# Calculated formation energy, minimum optical phonon frequency, density and shear modulus for crystals of four elements

For 8 crystals of four elements, the table gives the formation energy, minimum optical phonon frequency, density and shear modulus as calculated in UPET at the PET-OMat-S level.

```
crystal      structure  formation energy (eV/atom)  min. optical phonon at Γ (cm⁻¹)  density (g/cm³)  shear modulus (GPa)
Hf2CoPt3Si4       C222                     -0.7595                            35.28             12.1                67.44
Ti2W2CN          I-4m2                     -0.5329                            79.43             10.6                79.77
MnIn2FeCu4        R-3m                      0.1259                            52.77              8.4                24.51
Co3PdSi3Ge          Pm                     -0.4372                           127.06              7.1                74.43
Al4CoNi2Ru        Pmmm                     -0.6614                           153.88              6.5                95.03
Si5Ge4Pb3C4         Pm                      0.4703                            22.63              6.3                29.07
Ti3CoSi3Ge          Pm                     -0.5098                           114.86              5.1                61.19
AlGaInAs3         Pmm2                     -0.3318                            41.40              4.7                32.39
```

The shear modulus ranges from 24.51 GPa for MnIn2FeCu4 to 95.03 GPa for Al4CoNi2Ru. There is a tendency for the formation energy to be lower when the shear modulus is higher.

Ti2W2CN and Hf2CoPt3Si4 run counter to this tendency. The shear modulus of Ti2W2CN (79.77 GPa) exceeds that of Hf2CoPt3Si4 (67.44 GPa), whereas the formation energy of Ti2W2CN (-0.5329 eV/atom) is higher than that of Hf2CoPt3Si4 (-0.7595 eV/atom). The mean shear modulus is 74.52 GPa among the 4 crystals that contain cobalt and 41.44 GPa among the rest.

Whether all of these crystals can be made is not shown by such calculations. Some exist only on paper.